The mean nearest-neighbour distance, formation energy and density of crystals of space group P4/mmm

The table below lists the mean nearest-neighbour distance, formation energy and density of 9 crystals of space group P4/mmm, all calculated with SevenNet-l3i5 in SevenNet. This type of calculation does not establish that every crystal listed can be made. Some of them exist only on paper.

```
crystal     mean nearest-neighbour distance (Å)  formation energy (eV/atom)  density (g/cm³)
Na2ZnPt                                   2.519                      -0.044              6.4
Mn2ZnPt                                   2.665                      -0.223             10.7
AuPdSn4                                   2.857                      -0.253              8.6
AlGaCo2                                   2.483                      -0.472              7.5
RbRu2BiO6                                 2.142                      -0.991              7.7
TiRuBi2O6                                 2.127                      -1.363              8.8
BaTiAl2O6                                 1.990                      -2.532              5.3
NbO2F                                     1.987                      -2.623              3.8
La2Ti2SeO5                                2.199                      -2.815              6.0
```

Na2ZnPt comes out with the highest formation energy in the table, -0.044 eV/atom, whilst La2Ti2SeO5 has the lowest formation energy, -2.815 eV/atom. Broadly speaking, the formation energy and the mean nearest-neighbour distance rise together, though there are some exceptions. One exception concerns Na2ZnPt and AuPdSn4. The formation energy is higher for Na2ZnPt (-0.044 eV/atom) than for AuPdSn4 (-0.253 eV/atom), while the mean nearest-neighbour distance of Na2ZnPt, at 2.519 Å, is smaller than that of AuPdSn4, at 2.857 Å. Taking the 5 crystals that contain oxygen on their own gives a mean formation energy of -2.065 eV/atom, while the rest of the table averages -0.248 eV/atom.